Crystals of space group R3m, calculated volume per atom and density

For 10 crystals of space group R3m, the volume per atom and density were calculated with PBEsol in VASP 6.6.1 and are given in the table. No calculation lies behind the mean atomic mass. The formula fixes it.

```
crystal     volume per atom (Å³)  mean atomic mass (u)  density (g/cm³)
TaWSiC                      13.3                 101.2           12.608
AlCoAg                      13.8                  64.6            7.766
Tl3AsO3                     20.0                 105.2            8.741
ZnCuTeS                     21.5                  72.1            5.578
Y2Pd2SiTe                   21.9                  91.1            6.903
SbP                         22.4                  76.4            5.663
CdPbTeS                     26.2                 119.8            7.606
Cd5TeSe2S2                  27.9                  91.2            5.419
Rb3KZnP2                    36.2                  60.4            2.771
Pb2TeSe                     39.8                 155.2            6.473
```

Volume per atom ranges from 13.3 Å³ for TaWSiC to 39.8 Å³ for Pb2TeSe. The tendency is clear but not strict: a larger volume per atom usually means a lower density. CdPbTeS and ZnCuTeS do not fit. The volume per atom is larger for CdPbTeS (26.2 Å³ against 21.5 Å³), while the density of CdPbTeS is higher (7.606 g/cm³ against 5.578 g/cm³). Although CdPbTeS has the larger volume per atom, it is denser than ZnCuTeS, since its atoms weigh more on average, 119.8 u against 72.1 u. Likewise, Pb2TeSe and Cd5TeSe2S2 do not follow the trend. Of the two, Pb2TeSe has the larger volume per atom (39.8 Å³ against 27.9 Å³), while its density, 6.473 g/cm³, is higher than the 5.419 g/cm³ of Cd5TeSe2S2. Density is mean atomic mass over volume per atom. For Pb2TeSe the larger volume per atom is outweighed by heavier atoms (155.2 u against 91.2 u), so Pb2TeSe is denser than Cd5TeSe2S2.

Caution: not every crystal here is known to be makeable, and some exist only on paper.